# Computed values: elastic constant C12, maximum zone-centre phonon frequency without LO shift, elastic constant C13 and elastic constant C44 of crystals of space group P3m1

In this example, the unnamed code and PBEsol were used to calculate the elastic constant C12, maximum zone-centre phonon frequency without LO shift, elastic constant C13 and elastic constant C44 for 12 crystals of space group P3m1, and the results are collected in the table below.

| crystal | C12 (GPa) | max. phonon at Γ, no LO shift (cm⁻¹) | C13 (GPa) | C44 (GPa) |
|---|---|---|---|---|
| Nb2WCN2 | 237.93 | 710.90 | 159.7 | 247 |
| ZrHf2WN4 | 186.06 | 618.26 | 192.3 | 122 |
| HfNbCN | 171.79 | 721.13 | 144.1 | 124 |
| ZrNbCN | 166.18 | 707.17 | 147.9 | 125 |
| YGaInN3 | 155.98 | 587.65 | 97.4 | 77 |
| ZrHfTiN3 | 144.31 | 558.78 | 189.7 | 204 |
| V3WSi2C2 | 140.37 | 671.92 | 190.1 | 198 |
| AuPd2Sn | 113.20 | 205.20 | 137.9 | 27 |
| Hg3TeS2 | 40.74 | 268.35 | 36.8 | 11 |
| SiGe7 | 40.25 | 389.34 | 28.5 | 42 |
| Cd3HgTe2Se2 | 38.97 | 185.53 | 32.3 | 12 |
| Al2In4Sb5P | 36.22 | 401.74 | 25.9 | 19 |

As a general pattern, the elastic constant C12 tends to be higher where the maximum zone-centre phonon frequency without LO shift is higher. Some crystals may not follow it. Not every pair follows it. Compare Al2In4Sb5P and AuPd2Sn: the maximum zone-centre phonon frequency without LO shift of Al2In4Sb5P is 401.74 cm⁻¹, that of AuPd2Sn is 205.20 cm⁻¹, but for the elastic constant C12 we find 36.22 GPa for Al2In4Sb5P and 113.20 GPa for AuPd2Sn, so the elastic constant C12 of Al2In4Sb5P is lower. A second exception appears when we compare ZrNbCN with ZrHf2WN4. Of the two, ZrNbCN has the higher maximum zone-centre phonon frequency without LO shift (707.17 cm⁻¹ against 618.26 cm⁻¹), yet its elastic constant C12 is lower than that of ZrHf2WN4 (166.18 GPa against 186.06 GPa). Splitting the table into two groups helps. Those that contain carbon, 4 crystals in all, average 702.78 cm⁻¹ in maximum zone-centre phonon frequency without LO shift, compared with 401.86 cm⁻¹ for the rest.